Density and mean nearest-neighbour distance of crystals that contain fluorine

Table lists 8 crystals that contain fluorine with density and mean nearest-neighbour distance, calculated with PET-OMAD-S in UPET. The mean atomic mass needs no calculation and is given from the formula.

\begin{tabular}{lrrr}
\hline
crystal & mean atomic mass (u) & density (g/cm³) & mean nearest-neighbour distance (Å) \\
\hline
Ca3PbF8 (Pm-3m) & 39.95 & 4.66 & 2.3843 \\
Na2LiScF6 (Fm-3m) & 21.19 & 2.84 & 2.1365 \\
CuF (rock salt) & 41.27 & 6.16 & 2.2321 \\
HgF2 (fluorite) & 79.53 & 9.35 & 2.3964 \\
CsPbF3 (cubic perovskite) & 79.42 & 5.91 & 2.6070 \\
CsMgF3 (cubic perovskite) & 42.84 & 4.90 & 2.2593 \\
RbKBrF (Pmmm) & 55.87 & 3.50 & 3.1093 \\
CsHgF3 (cubic perovskite) & 78.10 & 6.80 & 2.4733 \\
\hline
\end{tabular}

Crystals with a higher density mostly have a higher mean atomic mass as well. Exception: CuF has the higher density (6.16 g/cm³ vs 3.50 g/cm³ for RbKBrF), but its mean atomic mass is lower (41.27 u vs 55.87 u).

A larger volume per atom (26.5 Å³ for RbKBrF, 11.1 Å³ for CuF) outweighs the heavier atoms of RbKBrF, so RbKBrF is the less dense of the two. HgF2 has the highest density in the table, 9.35 g/cm³. Na2LiScF6 has the lowest, 2.84 g/cm³.